Screening of crystals that contain arsenic by Young's modulus, longitudinal speed of sound and elastic constant C12

This table brings together the Young's modulus, longitudinal speed of sound and elastic constant C12 of 9 crystals that contain arsenic. The numbers come from calculations with MACE-MPA-0+D3(BJ) in MACE.

\begin{tabular}{lrrrr}
\hline
crystal & structure & Young's modulus (GPa) & longitudinal speed of sound (km/s) & C12 (GPa) \\
\hline
Al3AsP2 & P3m1 & 106.0 & 7.3 & 70.44 \\
Y4As2S3 & P-6m2 & 69.8 & 4.9 & 65.48 \\
Ga6As5N & P3m1 & 75.4 & 4.6 & 65.31 \\
Al6SbAs5 & P3m1 & 87.5 & 5.8 & 61.33 \\
AlIn2AsP2 & P3m1 & 78.8 & 5.1 & 54.80 \\
Ga2AsP & R3m & 104.4 & 5.3 & 53.99 \\
In2AsP & R3m & 63.4 & 4.3 & 48.94 \\
Na3AsS4 & I-43m & 31.6 & 4.2 & 18.24 \\
Al4AsP3O16 & I-4 & 45.2 & 4.4 & -1.36 \\
\hline
\end{tabular}

The Young's modulus spans from 31.6 GPa for Na3AsS4 up to 106.0 GPa for Al3AsP2. As a rule, though not without exceptions, a crystal with a higher longitudinal speed of sound in this table also has a higher Young's modulus. Compare Y4As2S3 with Ga6As5N: the longitudinal speed of sound is higher for Y4As2S3 (4.9 km/s against 4.6 km/s), while the Young's modulus is lower (69.8 GPa against 75.4 GPa).